### Minimum direct gaps of crystals that contain zirconium: calculated values

The minimum direct gaps of 6 crystals that contain zirconium were obtained from revPBE calculations performed with GPAW and are collected in the table. The geometries used were obtained from a preceding relaxation with r2SCAN. The mean atomic mass was determined from the formula of each crystal, not from the calculations.

| crystal | structure | minimum direct gap (eV) | mean atomic mass (u) |
|---|---|---|---|
| ZrSi7C8 | P3m1 | 0.68 | 24.0 |
| ZrSiO4 | P2_1 | 2.26 | 30.6 |
| SrCaZr2O6 | P4/mmm | 3.69 | 40.6 |
| NaLaZr2O6 | P4/mmm | 3.40 | 44.0 |
| ZrSnO4 | Pnc2 | 3.24 | 45.7 |
| ZrHf3O8 | P-4m2 | 4.45 | 62.9 |

The largest minimum direct gap in the table is found for ZrHf3O8 (4.45 eV), and the smallest for ZrSi7C8 (0.68 eV). A tendency is observed for the minimum direct gap to be larger where the mean atomic mass is higher. ZrSnO4 goes against this: its mean atomic mass is higher than that of SrCaZr2O6 (45.7 u against 40.6 u), yet its minimum direct gap is smaller (3.24 eV against 3.69 eV).